Computed maximum gap near the Fermi level and distance to the site's neighbours for yttrium-doped crystals

This table holds maximum gap near the Fermi level and distance to the site's neighbours for 18 yttrium-doped crystals. The calculations used r2SCAN as implemented in the unnamed plane-wave code.

| crystal | crystal structure | defect | max. gap near the Fermi level (eV) | mean distance to neighbours (Å) |
|---|---|---|---|---|
| MgZn2O3 | Pmm2 | Y-doped, cell of 48 atoms | 1.739 | 2.1360 |
| Mg2Zn5O7 | R3m | Y-doped, cell of 42 atoms | 1.083 | 2.1360 |
| Mg2Zn3CdO6 | Cm | Y-doped, cell of 36 atoms | 1.553 | 2.1376 |
| TiO2 | I4_1/amd | Y-doped, cell of 54 atoms | 2.332 | 2.1740 |
| Ta2O5 | Cmmm | Y-doped, cell of 28 atoms | 2.527 | 2.2274 |
| InN | wurtzite | Y-doped, cell of 48 atoms | 0.257 | 2.2396 |
| MgO2 | Pa-3 | Y-doped, cell of 48 atoms | 3.288 | 2.2454 |
| ScNbO4 | P2/c | Y-doped, cell of 24 atoms | 4.012 | 2.2490 |
| Bi2SeO2 | I4/mmm | Y-doped, cell of 25 atoms | 1.225 | 2.2899 |
| ZrSiO4 | I4_1/amd | Y-doped, cell of 48 atoms | 5.154 | 2.3109 |
| LaCO | C2/m | Y-doped, cell of 24 atoms | 3.358 | 2.3141 |
| CaO | I4/mmm | Y-doped, +3% biaxial strain in the (001) plane, cell of 32 atoms | 3.914 | 2.3572 |
| SrO2 | Cmcm | Y-doped, cell of 36 atoms | 1.555 | 2.3836 |
| CaSO4 | Cmcm | Y-doped, cell of 48 atoms | 6.470 | 2.4861 |
| SrSiO3 | cubic perovskite | Y-doped, cell of 40 atoms | 3.619 | 2.5401 |
| InP | zinc blende | Y-doped, cell of 32 atoms | 1.215 | 2.6916 |
| BaSrHfTiO6 | F-43m | Y-doped, cell of 40 atoms | 3.167 | 2.7335 |
| InSb | zinc blende | Y-doped, cell of 32 atoms | 0.301 | 2.9758 |

The distance to the site's neighbours and the maximum gap near the Fermi level show no clear relation in this table. Of all crystals here, Y-doped CaSO4 has the largest maximum gap near the Fermi level (6.470 eV) and Y-doped InN the smallest maximum gap near the Fermi level (0.257 eV). With 2.2899 Å and 2.3109 Å, Y-doped Bi2SeO2 and Y-doped ZrSiO4 are nearly equal in distance to the site's neighbours. Their maximum gap near the Fermi level is not: 1.225 eV versus 5.154 eV.